Calculated electron affinity, ionisation energy and minimum direct gap for films with (11-20) faces

Listed below are 14 films with (11-20) faces together with their electron affinity, ionisation energy and minimum direct gap, each obtained from a PBE calculation in GPAW.

```
crystal,crystal structure,film,electron affinity (eV),ionisation energy (eV),minimum direct gap (eV)
Sr4N2ClF(11-20),–,"8 Å, Cl at the surface",1.776,2.5,0.711
BaCd2TeC(11-20),P3m1,8.8 Å,3.192,3.9,0.666
Ge2Sn(11-20),P3m1,"6.4 Å, H-capped",3.782,4.7,1.094
SiGe5(11-20),P3m1,"6.0 Å, H-capped",3.403,4.7,1.519
Al2CS(11-20),R-3m,9.6 Å,4.586,4.7,0.449
GaAuTe2(11-20),R3m,6.8 Å,4.561,4.8,0.361
GaCuS2(11-20),P3m1,7.6 Å,4.181,4.9,0.727
GaInAsP(11-20),R3m,8.3 Å,3.769,5.1,1.290
Ge(11-20),P6_3/mmc,"4.1 Å, H-capped",2.773,5.4,2.966
CdHgS2(11-20),–,"8 Å, S at the surface",4.664,5.8,1.162
CsNaCl2(11-20),R-3m,8.9 Å,1.424,5.9,4.444
MgCdSeS(11-20),R3m,6.3 Å,3.822,6.0,2.175
CsMgCl3(11-20),P6_3/mmc,7.4 Å,2.023,6.8,4.752
LiHF2(11-20),R-3m,9.1 Å,0.838,8.3,7.491
```

Taken as a whole, the table suggests that a higher ionisation energy usually accompanies a larger minimum direct gap. One departure from the trend involves Sr4N2ClF(11-20) and GaAuTe2(11-20). The minimum direct gap is 0.711 eV for Sr4N2ClF(11-20) and 0.361 eV for GaAuTe2(11-20), whereas the ionisation energy is 2.5 eV and 4.8 eV respectively, so the ionisation energy of Sr4N2ClF(11-20) is lower despite its larger minimum direct gap. The comparison of SiGe5(11-20) with GaCuS2(11-20) gives a further counter-example. The minimum direct gap of SiGe5(11-20) is larger (1.519 eV versus 0.727 eV), yet its ionisation energy is lower, at 4.7 eV as opposed to 4.9 eV. In terms of minimum direct gap, LiHF2(11-20) (7.491 eV) and GaAuTe2(11-20) (0.361 eV) mark the two ends of the range.